**Calculated mean nearest-neighbour distance, density of states near the Fermi level, work function and surface energy of films with (110) faces**

For 11 films with (110) faces, the mean nearest-neighbour distance, density of states near the Fermi level, work function and surface energy listed here come from calculations with r2SCAN+rVV10, carried out in the unnamed code.

| crystal | crystal structure | film | mean nearest-neighbour distance (Å) | DOS within 0.2 eV of the Fermi level (states/eV per atom) | work function (eV) | surface energy (J/m²) |
|---|---|---|---|---|---|---|
| Ta3WMo2(110) | P4/mmm | 4.5 Å | 2.6585 | 1.1 | 4.7 | 3.30 |
| Nb8In(110) | I4/mmm | 6.9 Å | 2.7855 | 1.4 | 4.6 | 2.87 |
| BeNi(110) | CsCl type | 5.5 Å | 2.2105 | 0.4 | 5.2 | 2.79 |
| Ta2Ni3(110) | P4/nmm | 4.4 Å | 2.4087 | 0.7 | 4.7 | 2.61 |
| NiSi(110) | Pnma | 7.0 Å | 2.1957 | 0.3 | 4.7 | 2.36 |
| HfTiSi2Ge2(110) | F222 | 10.7 Å | 2.5535 | 0.4 | 4.1 | 2.16 |
| Cu(110) | fcc | 8.8 Å | 2.4609 | 0.3 | 4.4 | 2.12 |
| Hf2TiC3(110) | I4/mmm | 9.1 Å | 2.1974 | 0.1 | 4.2 | 2.05 |
| NiSn(110) | Pnma | 9.6 Å | 2.4967 | 0.5 | 4.5 | 1.67 |
| MgSc(110) | CsCl type | 12.6 Å | 3.0724 | 1.2 | 3.9 | 1.28 |
| ScAl2GaP4(110) | P4/mmm | 5.2 Å | 2.4492 | 0.2 | 4.8 | 0.66 |

Broadly speaking, a higher density of states near the Fermi level goes hand in hand with a larger mean nearest-neighbour distance in this table. The comparison between Ta2Ni3(110) and HfTiSi2Ge2(110) breaks the pattern. The density of states near the Fermi level is 0.7 states/eV per atom for Ta2Ni3(110) and 0.4 states/eV per atom for HfTiSi2Ge2(110), but the mean nearest-neighbour distance of Ta2Ni3(110), 2.4087 Å, is smaller than the 2.5535 Å found for HfTiSi2Ge2(110). The same kind of departure appears for BeNi(110) and Cu(110). Here BeNi(110) is the crystal with the higher density of states near the Fermi level, at 0.4 states/eV per atom rather than 0.3 states/eV per atom, but its mean nearest-neighbour distance, 2.2105 Å, is smaller than the 2.4609 Å of Cu(110).